Crystals that contain gallium: mean nearest-neighbour distance, density of states near the Fermi level, formation energy and density

For 10 crystals that contain gallium, mean nearest-neighbour distance, density of states near the Fermi level, formation energy and density were calculated with LDA in SIESTA 5.4.2 and are tabulated below.

```
crystal                mean nearest-neighbour distance (Å)  DOS within 0.2 eV of the Fermi level (states/eV per atom)  formation energy (eV/atom)  density (g/cm³)
GaB4PN4 (R3m)                                        1.622                                                       0.05                     −0.9299              4.2
Al2Ga2PN3 (Cm)                                       1.969                                                       0.03                     −0.9539              4.3
GaCCl (P-3m1)                                        1.997                                                       0.12                     −0.2053              4.4
Ga2In3AsN4 (Imm2)                                    2.114                                                       0.15                     −0.3744              6.6
KGaSO (Pmm2)                                         2.155                                                       0.10                     −1.4342              3.3
KGaSeO (Pmm2)                                        2.199                                                       0.23                     −1.3072              3.9
GaInSbN (R3m)                                        2.205                                                       0.22                     −0.2647              6.9
Ga4SbAsP4 (R3m)                                      2.388                                                       0.30                     −0.1445              4.5
GaInPt (half-Heusler)                                2.655                                                       0.38                     −0.4590             10.9
GaSbTe2Se (C2/m)                                     2.821                                                       0.34                     −0.1950              6.5
```

The mean nearest-neighbour distance is largest for GaSbTe2Se, at 2.821 Å, and smallest for GaB4PN4, at 1.622 Å. Density of states near the Fermi level and mean nearest-neighbour distance tend to increase together across the table. The trend does not hold for GaB4PN4 and Al2Ga2PN3: with a higher density of states near the Fermi level (0.05 states/eV per atom against 0.03 states/eV per atom), GaB4PN4 has a smaller mean nearest-neighbour distance (1.622 Å against 1.969 Å).